**Calculated transverse speed of sound and lattice parameter c of crystals of space group P2_1 that contain cobalt**

We calculated the transverse speed of sound and lattice parameter c of 7 crystals of space group P2_1 that contain cobalt with SevenNet-l3i5, using SevenNet 0.13.0. The results are given in the table.

\begin{tabular}{lrr}
\hline
crystal & transverse speed of sound (km/s) & c (Å) \\
\hline
CoPdGe2 & 1.59 & 5.1673 \\
CoNiSiGe & 2.50 & 4.5460 \\
Ga2FeCo & 1.83 & 4.7417 \\
CoIrSiGe & 2.05 & 5.0297 \\
GaCo2As & 2.18 & 4.6597 \\
CoIrSi2 & 2.29 & 4.6636 \\
FeCoSn2 & 1.97 & 5.0672 \\
\hline
\end{tabular}

Crystals with a higher transverse speed of sound mostly have a smaller lattice parameter c. CoIrSiGe and Ga2FeCo go against this tendency. The transverse speed of sound of CoIrSiGe is higher (2.05 km/s against 1.83 km/s), yet its lattice parameter c is larger (5.0297 Å against 4.7417 Å). Of all entries, CoPdGe2 has the largest lattice parameter c (5.1673 Å). CoNiSiGe has the smallest (4.5460 Å).